Crystals that contain tin: minimum optical phonon frequency and formation energy

This table covers 8 crystals that contain tin. The columns give minimum optical phonon frequency and formation energy, calculated with SevenNet-0 in SevenNet. The mean atomic mass comes from the formula, not from the calculations.

<table>
<tr><th>crystal</th><th>structure</th><th>mean atomic mass (u)</th><th>min. optical phonon at Γ (cm⁻¹)</th><th>formation energy (eV/atom)</th></tr>
<tr><td>ScTaSn2O6</td><td>Pmm2</td><td>55.9</td><td>-126.64</td><td>-2.35</td></tr>
<tr><td>Cu3Ag3Sn2</td><td>Amm2</td><td>94.0</td><td>33.20</td><td>0.03</td></tr>
<tr><td>Cu3Ag3Au2Sn4</td><td>P2/m</td><td>115.3</td><td>-48.90</td><td>0.00</td></tr>
<tr><td>Sr2HfSnO6</td><td>Fm-3m</td><td>56.8</td><td>-150.27</td><td>-2.83</td></tr>
<tr><td>NiAgSn2</td><td>P-3m1</td><td>101.0</td><td>95.50</td><td>-0.13</td></tr>
<tr><td>BaSn2PbO6</td><td>P4/mmm</td><td>67.8</td><td>-87.38</td><td>-1.81</td></tr>
<tr><td>ZnSn4O5</td><td>R-3m</td><td>62.0</td><td>-166.75</td><td>-0.89</td></tr>
<tr><td>PrAlSn</td><td>I4_1md</td><td>95.5</td><td>-28.61</td><td>-0.55</td></tr>
</table>

NiAgSn2 has the highest minimum optical phonon frequency in the table, 95.50 cm⁻¹. The lowest minimum optical phonon frequency belongs to ZnSn4O5, with -166.75 cm⁻¹. Where the minimum optical phonon frequency is higher, the mean atomic mass is mostly higher too. Compare ScTaSn2O6 and ZnSn4O5. For ScTaSn2O6, the minimum optical phonon frequency is -126.64 cm⁻¹, for ZnSn4O5 it is -166.75 cm⁻¹. So the minimum optical phonon frequency of ScTaSn2O6 is higher. But the mean atomic mass of ScTaSn2O6, 55.9 u, is lower than that of ZnSn4O5, 62.0 u. Cu3Ag3Sn2 and Cu3Ag3Au2Sn4 likewise do not follow the tendency. For Cu3Ag3Sn2, the minimum optical phonon frequency is 33.20 cm⁻¹. For Cu3Ag3Au2Sn4, it is -48.90 cm⁻¹. The mean atomic mass is 94.0 u for Cu3Ag3Sn2 and 115.3 u for Cu3Ag3Au2Sn4. So Cu3Ag3Sn2 has the higher minimum optical phonon frequency, but its mean atomic mass is lower. For the 4 crystals that contain oxygen, the minimum optical phonon frequency averages -132.76 cm⁻¹. For the remaining crystals it averages 12.80 cm⁻¹.

Phonon frequencies follow. By convention, imaginary frequencies appear with a negative sign. A structure with an imaginary frequency is not stable in this form.